Computed maximum zone-centre phonon frequency without LO shift, band gap and minimum optical phonon frequency across crystals that contain selenium

The following values of maximum zone-centre phonon frequency without LO shift, band gap and minimum optical phonon frequency were calculated for 8 crystals that contain selenium with rev-vdW-DF2, using CP2K 2026.2.

| crystal | max. phonon at Γ, no LO shift (cm⁻¹) | band gap (eV) | min. optical phonon at Γ (cm⁻¹) |
|---|---|---|---|
| IrSe2 (rutile) | 274.2 | 0.00 | −98 |
| WSeS (P6_3mc) | 409.5 | 0.91 | 19 |
| Ge2Sn2TeSe3 (Pm) | 205.4 | 0.36 | 27 |
| PtSnSe3S (C2/m) | 297.1 | 0.28 | 30 |
| ZrSnSe2S2 (P2/m) | 297.0 | 0.00 | 34 |
| TiSnSe4 (C2/m) | 259.7 | 0.00 | 40 |
| HfSeS (P2/m) | 308.0 | 0.49 | 41 |
| LiInSeS (I2_12_12_1) | 369.2 | 1.71 | 71 |

As a rule, though with exceptions, the crystals with a larger band gap also have a higher maximum zone-centre phonon frequency without LO shift. The tendency does not hold for Ge2Sn2TeSe3 and ZrSnSe2S2. The band gap of Ge2Sn2TeSe3 is larger, 0.36 eV against 0.00 eV, but its maximum zone-centre phonon frequency without LO shift, 205.4 cm⁻¹, is lower than that of ZrSnSe2S2, 297.0 cm⁻¹. For the 4 crystals that contain tin, the mean band gap is 0.16 eV. For the remaining crystals it is 0.78 eV. A negative frequency in the phonon table stands for an imaginary mode and shows that the structure cannot be regarded as stable in this form.